## Computed density of states near the Fermi level and maximum atomic spin moment for a set of sheets that contain iron

Calculated values of density of states near the Fermi level and maximum atomic spin moment are reported here for 7 sheets that contain iron. They were obtained with FLEUR at the PBE level. The crystal structures had previously been relaxed with PBEsol.

\begin{tabular}{lrr}
\hline
crystal & DOS within 0.2 eV of the Fermi level (states/eV per atom) & max. spin moment of an atom (μB) \\
\hline
FeBrCl & 0.76 & 3.5 \\
FeCl2 & 0.71 & 3.5 \\
FeNiBr4 & 0.66 & 3.5 \\
Mn2FeO6 & 0.54 & 2.6 \\
Zn2FeO6 & 0.53 & 2.3 \\
Fe2BiCl & 0.46 & 2.5 \\
Fe2AsCl & 0.46 & 2.3 \\
\hline
\end{tabular}

Crystals with a higher density of states near the Fermi level generally also have a larger maximum atomic spin moment, although the trend is not without exceptions. Zn2FeO6 and Fe2BiCl provide a counterexample. The density of states near the Fermi level of Zn2FeO6 is higher (0.53 states/eV per atom against 0.46 states/eV per atom), but the maximum atomic spin moment of Zn2FeO6 is smaller (2.3 μB against 2.5 μB).